The table holds calculated density of states near the Fermi level and Fermi velocity for 10 crystals that contain zirconium. All runs used PBE in GPAW. I used structures that had already been relaxed with PBEsol.

```
crystal   structure  DOS within 0.2 eV of the Fermi level (states/eV per atom)  mean Fermi velocity (×10⁵ m/s)
LuZrHf2       P-6m2                                                        0.9                             2.8
ZrVN2        P4/mmm                                                        0.7                             3.9
ZrCu           R-3m                                                        1.0                             4.0
MgZrGaRu      F-43m                                                        0.6                             4.4
ZrH2         I4/mmm                                                        0.2                             4.4
ZrAlC2       P4/mmm                                                        0.6                             4.5
ZrAg         P4/nmm                                                        0.6                             4.8
ZrAlSiC      P4/mmm                                                        0.5                             5.6
ZrWN2          R-3m                                                        0.4                             6.3
ZrGeN2       P4/mmm                                                        0.4                             6.9
```

I find the highest Fermi velocity for ZrGeN2 (6.9 ×10⁵ m/s) and the lowest for LuZrHf2 (2.8 ×10⁵ m/s). I see a tendency for a higher Fermi velocity to go with a lower density of states near the Fermi level. It is not without exceptions. Compare ZrAlSiC with ZrH2: ZrAlSiC has the higher Fermi velocity (5.6 ×10⁵ m/s versus 4.4 ×10⁵ m/s), but a density of states near the Fermi level (0.5 states/eV per atom) that is higher than that of ZrH2 (0.2 states/eV per atom). Mean Fermi velocity: 5.7 ×10⁵ m/s for the 3 crystals that contain nitrogen, 4.4 ×10⁵ m/s for all others.